Ionisation energy, electron affinity and minimum direct gap for a set of films that contain scandium

We report the ionisation energy, electron affinity and minimum direct gap of 9 films that contain scandium, calculated at the PW91 level with SIESTA. Crystal structures were relaxed beforehand with PBEsol.

| crystal | crystal structure | film | ionisation energy (eV) | electron affinity (eV) | minimum direct gap (eV) |
|---|---|---|---|---|---|
| YSc4N5(110) | I4/mmm | 4.6 Å | 2.8 | 2.485 | 0.27 |
| ScN(001) | rock salt | 4.5 Å | 3.1 | 2.620 | 0.46 |
| ScAlSi2O7(001) | – | 9 Å, Sc at the surface | 3.1 | 0.382 | 2.72 |
| Y2ScGaN4(010) | Cm | 8.1 Å | 3.1 | 2.502 | 0.70 |
| YSc2InN4(100) | I-4m2 | 6.9 Å | 3.5 | 2.606 | 0.88 |
| Sc3Ga2N5(100) | C2/m | 9.0 Å | 4.1 | 3.174 | 0.94 |
| Sc2O3(11-20) | R3m | 10.2 Å | 5.2 | 1.060 | 4.10 |
| ScZnInO4(11-20) | R3m | 8.5 Å | 5.3 | 3.303 | 1.99 |
| Sc2TiSiO7(010) | Cm | 8.7 Å | 6.2 | 2.315 | 3.91 |

A larger minimum direct gap mostly goes with a higher ionisation energy, though not in every case. This does not hold for ScAlSi2O7(001) and YSc2InN4(100): ScAlSi2O7(001) has the larger minimum direct gap (2.72 eV against 0.88 eV), but its ionisation energy is lower (3.1 eV against 3.5 eV). Among all entries, Sc2TiSiO7(010) has the highest ionisation energy at 6.2 eV, while YSc4N5(110) has the lowest at 2.8 eV. Crystals that contain oxygen (4 in total) have a mean ionisation energy of 5.0 eV, against 3.3 eV for the others.